## Elastic constant C13, minimum optical phonon frequency, effective electron mass and elastic constant C44 for crystals of three elements

The table lists 9 crystals of three elements with their elastic constant C13, minimum optical phonon frequency, effective electron mass and elastic constant C44, calculated with vdW-DF-C09 in SIESTA.

| crystal | structure | C13 (GPa) | min. optical phonon at Γ (cm⁻¹) | electron mass (mₑ) | C44 (GPa) |
|---|---|---|---|---|---|
| Sc2Zn2S5 | P-3m1 | 26.79 | 51.2 | 0.39 | 22.66 |
| GaBP2 | R3m | 48.71 | 121.0 | 0.31 | 69.72 |
| MgGeN2 | R-3m | 44.90 | 220.8 | 0.38 | 134.60 |
| Sr2PbO4 | I4/mmm | 63.39 | −57.8 | 0.39 | 47.74 |
| AlPSe4 | I-4 | 28.11 | 64.1 | 0.52 | 30.05 |
| Ag2PbS2 | P-3m1 | 58.34 | 60.6 | 0.14 | 32.55 |
| Zn2AsI | R3m | 17.67 | 49.3 | 0.10 | 6.24 |
| Zn2TeSe | P3m1 | 42.82 | 45.6 | 0.10 | 20.16 |
| YH2F | P4/mmm | 6.58 | −229.3 | 0.76 | 6.60 |

Sr2PbO4 has the highest elastic constant C13 (63.39 GPa) and YH2F the lowest elastic constant C13 (6.58 GPa). Crystals with a higher elastic constant C44 mostly have a higher elastic constant C13 as well. Against the tendency, the elastic constant C13 of MgGeN2 is lower than that of Sr2PbO4 (44.90 GPa against 63.39 GPa), although MgGeN2 has the higher elastic constant C44 (134.60 GPa against 47.74 GPa).

A negative value in the phonon frequency table is to be read as an imaginary frequency. This means the structure is not stable as given.